We calculated the minimum direct gap and mean nearest-neighbour distance of 8 crystals of four elements with PBE+D3(BJ), running the calculations in Quantum ESPRESSO 7.5. The table gathers the results.

```
crystal            minimum direct gap (eV)  mean nearest-neighbour distance (Å)
Li2CdSiS4 (I-4)                       3.42                                2.250
Na2SnH6O6 (R-3)                       3.57                                1.246
Al2Se2BrCl (Pmm2)                     1.45                                2.465
KNaZn2F6 (Fm-3m)                      3.53                                2.197
GaIn3Se3S (P3m1)                      0.46                                2.582
Al4TeSe2S (P3m1)                      1.33                                2.472
InSb2S4Cl (C2/m)                      1.53                                2.549
Al2GaBN4 (Cm)                         2.99                                1.748
```

- There is a tendency here, though not a strict law. A larger minimum direct gap generally goes with a smaller mean nearest-neighbour distance.
- Li2CdSiS4 and Al2GaBN4 run against this tendency. Li2CdSiS4 has the larger minimum direct gap of the two (3.42 eV and 2.99 eV), while its mean nearest-neighbour distance is larger (2.250 Å and 1.748 Å).
- Even with nearly equal minimum direct gap, at 3.57 eV for Na2SnH6O6 and 3.53 eV for KNaZn2F6, the two crystals differ clearly in mean nearest-neighbour distance, which is 1.246 Å and 2.197 Å.
- The largest mean nearest-neighbour distance belongs to GaIn3Se3S (2.582 Å), the smallest to Na2SnH6O6 (1.246 Å).